# Films that contain aluminium: work function, surface energy and density of states near the Fermi level

So we have 10 films that contain aluminium. For each, the table shows the work function, surface energy and density of states near the Fermi level, calculated with PBEsol. The code was VASP.

```
crystal            crystal structure    film  work function (eV)  surface energy (J/m²)  DOS within 0.2 eV of the Fermi level (states/eV per atom)
AlIr(110)                  CsCl type  16.9 Å                5.09                    2.0                                                      0.243
Al4Ni3Pt(110)                 P4/mmm   8.2 Å                4.82                    1.6                                                      0.426
MnAlFe2(110)                 Heusler   7.9 Å                4.82                    3.0                                                      1.292
Al4NiIr2Ru(10-10)               R-3m   6.0 Å                4.67                    2.5                                                      0.468
TiAl(101)                     P4/mmm  11.5 Å                4.37                    1.9                                                      1.208
AlCo(10-10)                     R-3m   5.4 Å                4.29                    2.0                                                      0.910
Al2CoPt(010)                  Pmc2_1   5.2 Å                4.28                    1.9                                                      0.648
Zn2Al3(001)                     C2/m  17.9 Å                4.26                    1.1                                                      0.343
Y2Al3SiSn(010)                    Cm  10.3 Å                3.96                    1.2                                                      0.484
Sc2Al(10-10)                P6_3/mmc  16.8 Å                3.70                    1.6                                                      1.087
```

Which crystal has the largest work function? That's AlIr(110), at 5.09 eV. The smallest belongs to Sc2Al(10-10), at 3.70 eV. Put the surface energy next to the work function. Mostly, when one goes up, so does the other. But look at AlCo(10-10) and Al4Ni3Pt(110). AlCo(10-10) has the higher surface energy, 2.0 J/m² against 1.6 J/m². Yet its work function is smaller: 4.29 eV against 4.82 eV.